# Density of states near the Fermi level and work function across films that contain beryllium

This table lists 6 films that contain beryllium. For each one it gives the density of states near the Fermi level and work function. All values were calculated with r2SCAN in VASP. The geometries here were relaxed with PBEsol first. These calculations used them as they were.

```
crystal            crystal structure                     film  DOS within 0.2 eV of the Fermi level (states/eV per atom)  work function (eV)
Be5Sn5Bi4Sb6(110)                  –  11 Å, Bi at the surface                                                      0.060                4.30
LiBeCuIr(110)                  F-43m                    7.8 Å                                                      0.270                3.57
Ti3Be2Ga(10-10)                P-3m1                    7.3 Å                                                      1.177                3.82
Hf3Be2Ru5(110)                     –  11 Å, Be at the surface                                                      0.432                4.35
BeAuSb(100)                   P6_3mc                    6.5 Å                                                      0.243                4.56
Be3Ni(100)                    I4/mmm                    7.8 Å                                                      0.276                4.59
```

For the density of states near the Fermi level, the two ends are Ti3Be2Ga(10-10) at 1.177 states/eV per atom and Be5Sn5Bi4Sb6(110) at 0.060 states/eV per atom. Compare the density of states near the Fermi level with the work function. There's no clear pattern in this table.